Longitudinal speed of sound, effective electron mass and shear modulus of crystals that contain boron

The table lists the longitudinal speed of sound, effective electron mass and shear modulus of 11 crystals that contain boron, as calculated with r2SCAN in VASP.

```
crystal            longitudinal speed of sound (km/s)  electron mass (mₑ)  shear modulus (GPa)
AlB2Sb3 (Imm2)                                  5.507                0.30                   59
Ga2BAsP2 (I-4m2)                                6.538                0.33                   67
AlB2As3 (Imm2)                                  6.992                0.35                   85
BSb (zinc blende)                               6.106                0.33                   91
B2SbAs (P-4m2)                                  6.800                0.32                  108
AlBAsN (P3m1)                                   8.539                0.26                  114
B3SbAsP (Cm)                                    7.779                0.29                  127
B4As3P (P-43m)                                  8.527                0.30                  145
InB3N4 (P-43m)                                  9.542                0.82                  147
B4AsP3 (P-43m)                                 10.286                0.31                  164
B4PN3 (P-43m)                                  14.164                0.35                  276
```

The effective electron mass of InB3N4, 0.82 mₑ, is the largest value in the table. At the other end, 0.26 mₑ is obtained for AlBAsN. The effective electron mass cannot be told from the longitudinal speed of sound here, since no clear relation between the two is found.

Calculations of this kind do not show whether all of these crystals can be made. Some of them exist only on paper.